Crystals of space group P31m compared by elastic constant C12 and Poisson's ratio

We start from 14 crystals of space group P31m. For each of them the table gives the elastic constant C12 and Poisson's ratio, calculated at the PBEsol level with the unnamed plane-wave code.

| crystal | C12 (GPa) | Poisson's ratio |
|---|---|---|
| Si2GeSn | 41.22 | 0.236 |
| GaIn5As6 | 42.49 | 0.294 |
| Cd5HgSeS5 | 50.87 | 0.372 |
| In6AsN5 | 88.08 | 0.326 |
| MgZn2Cd3O6 | 89.52 | 0.394 |
| Ga6AsN5 | 102.54 | 0.264 |
| GaIn5N6 | 109.93 | 0.316 |
| AlIn5N6 | 110.74 | 0.313 |
| Al6AsN5 | 114.58 | 0.264 |
| Sc3Al3In5BN12 | 117.17 | 0.328 |
| Al6PN5 | 118.91 | 0.264 |
| Al2Ga3InN6 | 125.50 | 0.269 |
| Al5GaN6 | 134.59 | 0.255 |
| Ta5NbC3 | 163.92 | 0.272 |

The elastic constant C12 does not follow the Poisson's ratio in any recognisable way in this set. The Poisson's ratio ranges from 0.236 for Si2GeSn to 0.394 for MgZn2Cd3O6.